Calculated Debye temperature and minimum optical phonon frequency for crystals of space group Imm2

Using UPET with PET-OMat-S, the Debye temperature and minimum optical phonon frequency of 15 crystals of space group Imm2 were calculated, and they are listed in the following table.

| crystal | elastic Debye temperature (K) | min. optical phonon at Γ (cm⁻¹) |
|---|---|---|
| Hg5TeSe3S | 146.4 | 16 |
| Ge2Sn5C3 | 316.9 | 33 |
| GaIn4Sb2P3 | 247.2 | 34 |
| ZnCd2Te2Se | 184.6 | 36 |
| Mg7SeS6 | 339.2 | 48 |
| Ni2PdPt2 | 283.0 | 68 |
| Al2InAsP2 | 376.2 | 79 |
| NiPdIrSi6 | 258.0 | 81 |
| Ga2Se2S | 242.4 | 83 |
| Si2GeSnC2 | 472.9 | 89 |
| Ta2V2Si7Ge | 519.9 | 121 |
| ZrNb2CN2 | 626.0 | 125 |
| VNiAg | 329.4 | 146 |
| TiNbMo2 | 321.2 | 162 |
| Nb3CrN4 | 732.9 | 174 |

Among these crystals, the minimum optical phonon frequency is highest for Nb3CrN4 (174 cm⁻¹) and lowest for Hg5TeSe3S (16 cm⁻¹). As a tendency, the minimum optical phonon frequency increases with the Debye temperature, so crystals with a higher Debye temperature mostly show a higher minimum optical phonon frequency.

Ge2Sn5C3 goes against this tendency: its Debye temperature is higher than that of Ga2Se2S (316.9 K against 242.4 K), yet its minimum optical phonon frequency is lower (33 cm⁻¹ against 83 cm⁻¹). Grouping the crystals shows that the 3 which contain niobium reach a mean minimum optical phonon frequency of 154 cm⁻¹, against 70 cm⁻¹ for the others.